Table of lattice parameter c, formation energy, density and mean nearest-neighbour distance for crystals of the NiAs type

This table holds lattice parameter c, formation energy, density and mean nearest-neighbour distance for 9 crystals of the NiAs type. The values come from LAK calculations in VASP.

| crystal | c (Å) | formation energy (eV/atom) | density (g/cm³) | mean nearest-neighbour distance (Å) |
|---|---|---|---|---|
| GeTe | 7.412 | 0.1711 | 5.7 | 3.08 |
| ZrTe | 7.975 | -0.7766 | 7.3 | 2.97 |
| SiSn | 6.820 | 0.7009 | 5.2 | 2.86 |
| ZrSe | 7.502 | -1.2757 | 6.8 | 2.79 |
| GaAs | 6.291 | 0.1051 | 6.0 | 2.71 |
| ZrS | 7.150 | -1.6545 | 5.6 | 2.67 |
| AlP | 5.667 | -0.3516 | 3.0 | 2.52 |
| InN | 5.689 | 0.2118 | 8.0 | 2.38 |
| VN | 5.210 | -1.1849 | 6.2 | 2.07 |

The mean nearest-neighbour distance ranges from 2.07 Å for VN to 3.08 Å for GeTe. Lattice parameter c and mean nearest-neighbour distance mostly rise together here. Compare ZrTe and GeTe: the lattice parameter c is 7.975 Å against 7.412 Å, the mean nearest-neighbour distance 2.97 Å against 3.08 Å, so ZrTe combines a larger lattice parameter c with a mean nearest-neighbour distance that is smaller. Moving one element down its group gives ZrS 2.67 Å, ZrSe 2.79 Å, ZrTe 2.97 Å. The mean nearest-neighbour distance rises throughout.